# Crystals with the cubic Laves structure: elastic constant C44 and density

This page gathers elastic constant C44 and density for 6 crystals with the cubic Laves structure. None of these numbers are measured. They come from PBEsol calculations run in SIESTA 5.4.2.

```json
[
  {"crystal": "HfMo2", "C44 (GPa)": 78.6, "density (g/cm³)": 11.642},
  {"crystal": "HfV2", "C44 (GPa)": 6.2, "density (g/cm³)": 9.816},
  {"crystal": "TaZn2", "C44 (GPa)": 118.0, "density (g/cm³)": 12.146},
  {"crystal": "KPb2", "C44 (GPa)": 8.2, "density (g/cm³)": 7.149},
  {"crystal": "HfNi2", "C44 (GPa)": 115.7, "density (g/cm³)": 12.443},
  {"crystal": "HfW2", "C44 (GPa)": 110.5, "density (g/cm³)": 16.859}
]
```

If you compare pairs of crystals, the one with the higher density mostly also has the higher elastic constant C44. Not every pair follows this. For HfW2 the density is 16.859 g/cm³ and the elastic constant C44 is 110.5 GPa. For TaZn2 they are 12.146 g/cm³ and 118.0 GPa. So the higher density here comes with the lower elastic constant C44. The elastic constant C44 ranges from 6.2 GPa for HfV2 up to 118.0 GPa for TaZn2.